# The effective hole mass, static permittivity and elastic constant C12 of crystals with the wurtzite structure

Here we collect calculated values of the effective hole mass, static permittivity and elastic constant C12 for 6 crystals with the wurtzite structure. Every value comes from PBE calculations run in the unnamed plane-wave code.

\begin{tabular}{lrrr}
\hline
crystal & hole mass (mₑ) & static relative permittivity & C12 (GPa) \\
\hline
BN & 0.7 & 6.89 & 129 \\
MgTe & 0.5 & 8.04 & 28 \\
AlN & 0.7 & 8.80 & 127 \\
GaN & 0.4 & 10.88 & 113 \\
AlP & 0.4 & 10.48 & 56 \\
AlAs & 0.3 & 11.54 & 45 \\
\hline
\end{tabular}

- As a general trend, a crystal with a larger effective hole mass tends to have a lower static permittivity.
- One case running against this is AlN, whose effective hole mass (0.7 mₑ) exceeds that of MgTe (0.5 mₑ) while its static permittivity (8.80) is higher than that of MgTe (8.04).
- Consider BN 6.89, AlN 8.80, GaN 10.88. Here a single element moves down its group, and with each step the static permittivity becomes larger.
- If we separate out the 3 crystals that contain aluminium, their mean static permittivity comes to 10.27, compared with 8.60 for the rest.